Films that contain sulfur: mean nearest-neighbour distance and surface energy

Listed below are 11 films that contain sulfur together with their mean nearest-neighbour distance and surface energy, as calculated in SevenNet 0.13.0 at the SevenNet-0+D3(BJ) level.

```
crystal            crystal structure    film  mean nearest-neighbour distance (Å)  surface energy (J/m²)
Ti2SO(010)                      Imm2   9.2 Å                                2.128                  1.931
ZrSO(100)                     P4/nmm   7.2 Å                                2.294                  1.389
ScCuS2(11-20)                   P3m1   5.6 Å                                2.299                  1.054
BaCaS2(11-20)                   R-3m   6.3 Å                                2.874                  0.955
MgCdS2(11-20)                    R3m   8.1 Å                                2.426                  0.702
BaSeS(010)                        Cc   7.4 Å                                2.567                  0.650
ReTeS(001)                     F-43m  10.2 Å                                2.460                  0.647
NaYSO(11-20)                    P3m1   6.4 Å                                2.204                  0.586
BPS4(100)                        I-4   7.9 Å                                1.927                  0.571
Zn5Te2Se2S(11-20)                R3m   6.1 Å                                2.434                  0.490
SnS2(110)                       Pa-3   4.5 Å                                2.314                  0.176
```

The surface energy ranges from 0.176 J/m² for SnS2(110) up to 1.931 J/m² for Ti2SO(010). In this table there is no clear relation between the surface energy and the mean nearest-neighbour distance. The 3 crystals that contain oxygen have a mean surface energy of 1.302 J/m², the others a mean of 0.656 J/m².